**The volume per atom and density of crystals that contain antimony from calculation**

The volume per atom and density reported here for 7 crystals that contain antimony are calculated values. I obtained them with r2SCAN, as implemented in VASP, and list them in the table. The mean atomic mass column requires no calculation, as it is determined by the formula of each crystal.

```
crystal,volume per atom (Å³),mean atomic mass (u),density (g/cm³)
PtSb2 (Pa-3),22.92,146.2,10.6
AuSb2 (Pa-3),25.40,146.8,9.6
NiSb (CsCl type),16.91,90.2,8.9
Sb2H (R-3m),22.91,81.5,5.9
GaSb (wurtzite),28.83,95.7,5.5
Ga4Sb3As (P3m1),27.33,89.9,5.5
SnSb2 (Pn-3m),43.68,120.7,4.6
```

- I observe a general tendency for the volume per atom to be smaller in crystals whose density is higher, with some exceptions.
- The trend breaks down for PtSb2 relative to NiSb. Its density is higher, at 10.6 g/cm³ against 8.9 g/cm³, but its volume per atom is larger, at 22.92 Å³ against 16.91 Å³.
- Despite its larger volume per atom, PtSb2 has the higher density, because its atoms are heavier on average than those of NiSb (146.2 u against 90.2 u).
- I find the highest density for PtSb2 (10.6 g/cm³) and the lowest density for SnSb2 (4.6 g/cm³).